We consider here 13 crystals that contain titanium, whose effective electron mass and minimum direct gap were computed with MS2 in VASP 6.6.1 and are listed in the table that follows. The crystal structures had previously been relaxed with PBEsol.

| crystal | electron mass (mₑ) | minimum direct gap (eV) |
|---|---|---|
| HfTiPb2O6 (P4/mmm) | 0.262 | 2.34 |
| Mg2HfTiO6 (P4/mmm) | 0.282 | 1.36 |
| ZrTiSn2O6 (I4mm) | 0.307 | 2.32 |
| Sr2TiPbO6 (P4/mmm) | 0.308 | 2.00 |
| BaSrTi2O6 (P4mm) | 0.615 | 2.63 |
| Ba2HfTiO6 (P4/mmm) | 0.639 | 2.77 |
| Sr3HfTiO7 (I4mm) | 0.703 | 2.52 |
| TiSiSn2O8 (P3m1) | 0.779 | 3.41 |
| Ca2ZrTiO6 (P4mm) | 0.789 | 3.47 |
| La2Ti2O7 (Fd-3m) | 0.925 | 3.33 |
| Yb2Ti2O7 (Fd-3m) | 0.991 | 3.04 |
| TiO2 (P3_121) | 1.186 | 3.86 |
| BaCaTi2O6 (I-42m) | 1.233 | 2.36 |

A larger effective electron mass tends to accompany a larger minimum direct gap in this table. Compare BaCaTi2O6 with TiSiSn2O8: the effective electron mass is larger for BaCaTi2O6 (1.233 mₑ, against 0.779 mₑ), whereas the minimum direct gap is smaller (2.36 eV, against 3.41 eV). These results do not show that all of the crystals can be made. Some of them have so far been described only on paper.